The following values of volume per atom and density were obtained from PBE+D3(BJ) calculations in VASP for 17 crystals that contain selenium. Unlike the other columns, the mean atomic mass is not calculated but taken from the formula.

```json
[
  {"crystal": "Bi2Sb2Te3Se3 (Cm)", "volume per atom (Å³)": 29.85, "density (g/cm³)": 7.1, "mean atomic mass (u)": 128.1},
  {"crystal": "Ga2Tl2TeSe3 (P3m1)", "volume per atom (Å³)": 28.59, "density (g/cm³)": 6.6, "mean atomic mass (u)": 114.1},
  {"crystal": "Bi2Se3 (Immm)", "volume per atom (Å³)": 27.05, "density (g/cm³)": 8.0, "mean atomic mass (u)": 131.0},
  {"crystal": "LaCuBi2Se5 (P3m1)", "volume per atom (Å³)": 26.86, "density (g/cm³)": 7.0, "mean atomic mass (u)": 112.8},
  {"crystal": "BiSb3Se6 (Cm)", "volume per atom (Å³)": 26.76, "density (g/cm³)": 6.5, "mean atomic mass (u)": 104.8},
  {"crystal": "BiSbSe3 (C2/m)", "volume per atom (Å³)": 26.68, "density (g/cm³)": 7.1, "mean atomic mass (u)": 113.5},
  {"crystal": "HfTeSe (P2/m)", "volume per atom (Å³)": 26.63, "density (g/cm³)": 8.0, "mean atomic mass (u)": 128.4},
  {"crystal": "ZrHfTeSe3 (P2_1/m)", "volume per atom (Å³)": 25.50, "density (g/cm³)": 6.9, "mean atomic mass (u)": 105.7},
  {"crystal": "TeSe5 (P1)", "volume per atom (Å³)": 25.49, "density (g/cm³)": 5.7, "mean atomic mass (u)": 87.1},
  {"crystal": "Zr2Se3S (P-3m1)", "volume per atom (Å³)": 23.73, "density (g/cm³)": 5.3, "mean atomic mass (u)": 75.2},
  {"crystal": "As2Se3 (Pnma)", "volume per atom (Å³)": 23.48, "density (g/cm³)": 5.5, "mean atomic mass (u)": 77.4},
  {"crystal": "Hf2TiSe6 (C2/m)", "volume per atom (Å³)": 23.03, "density (g/cm³)": 7.0, "mean atomic mass (u)": 97.6},
  {"crystal": "ZrPt3Se8 (P2/m)", "volume per atom (Å³)": 21.37, "density (g/cm³)": 8.5, "mean atomic mass (u)": 109.0},
  {"crystal": "Pt3Se4S2 (Cm)", "volume per atom (Å³)": 18.90, "density (g/cm³)": 9.4, "mean atomic mass (u)": 107.2},
  {"crystal": "TaMoSeS3 (P3m1)", "volume per atom (Å³)": 18.62, "density (g/cm³)": 6.7, "mean atomic mass (u)": 75.3},
  {"crystal": "V4Se7S (P3m1)", "volume per atom (Å³)": 18.54, "density (g/cm³)": 5.9, "mean atomic mass (u)": 65.7},
  {"crystal": "Ti2W2SeS7 (Pm)", "volume per atom (Å³)": 18.15, "density (g/cm³)": 5.8, "mean atomic mass (u)": 63.9}
]
```

The table shows a tendency for the mean atomic mass to be higher in crystals whose density is higher. One exception concerns Pt3Se4S2 and Bi2Sb2Te3Se3. The density is higher for Pt3Se4S2 (9.4 g/cm³) than for Bi2Sb2Te3Se3 (7.1 g/cm³), while the mean atomic mass of Pt3Se4S2, at 107.2 u, is lower than that of Bi2Sb2Te3Se3, at 128.1 u. Density is the mean atomic mass divided by the volume per atom. The volume per atom is 29.85 Å³ for Bi2Sb2Te3Se3 and 18.90 Å³ for Pt3Se4S2, so the atoms of Bi2Sb2Te3Se3, though heavier, are spread over enough room to give it the lower density. Although the density of Bi2Sb2Te3Se3 (7.1 g/cm³) is close to that of Hf2TiSe6 (7.0 g/cm³), their mean atomic mass differs clearly: 128.1 u against 97.6 u. Not all of the crystals considered here are necessarily accessible, since calculations of this kind do not decide that, and some exist only on paper.